## Minimum direct gaps in a set of crystals that contain tin

This table covers minimum direct gaps for 11 crystals that contain tin. The numbers come from calculations. They were run in GPAW with local orbitals with LDA. The structures came from an earlier relaxation. That relaxation used rev-vdW-DF2. One column is not computed: the mean atomic mass. It is taken from the formula.

| crystal | structure | mean atomic mass (u) | minimum direct gap (eV) |
|---|---|---|---|
| ZnSnO2 | P4mm | 54 | 1.9 |
| Sn2OF2 | C2/m | 58 | 2.5 |
| GeSn3O4 | I4mm | 62 | 1.7 |
| SnPbO3 | P4mm | 75 | 1.6 |
| ZnSnSe2 | P-6m2 | 86 | 0.4 |
| ZrSnSe4 | P-3m1 | 88 | 0.7 |
| CuSn2SbBr8 | P4mm | 88 | 0.3 |
| SnBr2 | CdI2 type | 93 | 1.8 |
| SnSe | Pnma | 99 | 0.6 |
| SnSe | Cmcm | 99 | 0.2 |
| GeSnTeSe | Pm | 99 | 0.6 |

Among these crystals, Sn2OF2 has the largest minimum direct gap. SnSe (Cmcm) has the smallest one. The mean atomic mass tends to go against the minimum direct gap. Crystals whose minimum direct gap is larger mostly have a mean atomic mass that is lower.

Not every pair fits. SnBr2 has the larger minimum direct gap, 1.8 eV compared with 0.4 eV for ZnSnSe2. Its mean atomic mass, 93 u, is higher than the 86 u of ZnSnSe2. The same kind of exception appears with SnSe (Pnma) and CuSn2SbBr8. SnSe (Pnma) has the larger minimum direct gap of the two. It has 0.6 eV, and CuSn2SbBr8 has 0.3 eV. The mean atomic mass of SnSe (Pnma) is nonetheless higher. SnSe (Pnma) has 99 u, and CuSn2SbBr8 has 88 u. Consider the crystals that contain oxygen. There are 4 of them. On average their minimum direct gap is 1.9 eV, against 0.7 eV for the others.